For 10 point defects in crystals that contain copper, we calculated the change in volume per atom and distance to the site's neighbours with MACE-MPA-0+D3(BJ), using MACE. The results are given below.

```
crystal    crystal structure                      defect  change in volume (%)  mean distance to neighbours (Å)
CuInS2              P6_3/mmc  Cd-doped, cell of 32 atoms                 1.039                            2.328
Cu3N               ReO3 type   S-doped, cell of 32 atoms                −0.482                            2.444
NaY2CuS4                Cmcm                    12.5% As                 1.879                            2.393
InCuSe2                I-42d  Mg-doped, cell of 32 atoms                −0.753                            2.551
MgCuO2                P2_1/m                     12.5% N                 1.157                            2.130
SrCu2O2             I4_1/amd                      25% Co                 0.993                            1.861
AlInCu2O4              P-3m1  Zn-doped, cell of 32 atoms                 2.711                            2.159
CuBS2                  I-42d  Cl-doped, cell of 32 atoms                 1.228                            2.149
CuBiSCl2                Cmcm                      25% Br                 4.413                            2.909
CuBiSeO               P4/nmm   H-doped, cell of 32 atoms                −0.506                            2.372
```

Ordering the crystals by distance to the site's neighbours does not produce a recognizable trend in the change in volume per atom.